The table lists the maximum atomic spin moments of 6 crystals that contain sulfur, as calculated with HSEsol in VASP. The calculations were performed on structures previously relaxed at the r2SCAN+rVV10 level. No calculation is required for the mean atomic mass, which is determined by the formula.

```
crystal          mean atomic mass (u)  max. spin moment of an atom (μB)
Cr2SI2O (Pmm2)                  67.64                              3.15
MnSb2S4 (C2/m)                  60.96                              4.46
Cr2SBr2O (Pmm2)                 51.98                              3.11
NiPS3 (C2/m)                    37.17                              1.47
Cr2SCl2O (Pmm2)                 37.16                              3.09
CoC2S2N2 (C2/m)                 25.01                              0.89
```

- The maximum atomic spin moment ranges from 0.89 μB for CoC2S2N2 to 4.46 μB for MnSb2S4.
- Where the mean atomic mass is higher, the maximum atomic spin moment is, as a rule, larger too.
- Against this trend, the maximum atomic spin moment of Cr2SI2O (3.15 μB) is smaller than that of MnSb2S4 (4.46 μB), even though the mean atomic mass of Cr2SI2O (67.64 u) is higher than that of MnSb2S4 (60.96 u).
- The maximum atomic spin moment is 1.47 μB for NiPS3 and 3.09 μB for Cr2SCl2O, a clear difference, even though the mean atomic mass is almost the same (37.17 u and 37.16 u).